### Computed formation energy and density in crystals of space group Imma

This table gives calculated values of the formation energy and density for 8 crystals of space group Imma. The calculations used PBE as implemented in VASP. The mean atomic mass in the table is not a result of the calculations but follows directly from the chemical formula.

| crystal | formation energy (eV/atom) | density (g/cm³) | mean atomic mass (u) |
|---|---|---|---|
| CaMnSnO4 | -1.96 | 4.7 | 40 |
| TiSnS4 | -0.76 | 3.6 | 49 |
| AlIn | 0.19 | 5.3 | 71 |
| TaWC2 | -0.20 | 14.9 | 97 |
| LuAlSn | -0.32 | 7.8 | 107 |
| LuGaSn | -0.32 | 8.7 | 121 |
| LuInSn | -0.19 | 8.6 | 136 |
| HfMnW | -0.19 | 14.1 | 139 |

Crystals with a higher mean atomic mass tend to have a higher density as well. LuInSn and TaWC2 go against this tendency. The mean atomic mass of LuInSn is higher (136 u against 97 u), while its density is lower: 8.6 g/cm³ against 14.9 g/cm³. LuInSn is less dense than TaWC2 even though its atoms are heavier. The reason is the volume per atom, which is 26.15 Å³ for LuInSn and 10.86 Å³ for TaWC2. Since density is mean atomic mass divided by this volume, the larger volume outweighs the heavier atoms. Among these crystals, the density is highest for TaWC2 and lowest for TiSnS4, at 14.9 g/cm³ and 3.6 g/cm³ respectively. Going down a group of the periodic table does not change the density in a single direction here: LuAlSn 7.8 g/cm³, LuGaSn 8.7 g/cm³, LuInSn 8.6 g/cm³. Taking the 5 crystals that contain tin as a group, their mean density is 6.7 g/cm³. The remaining crystals average 11.4 g/cm³.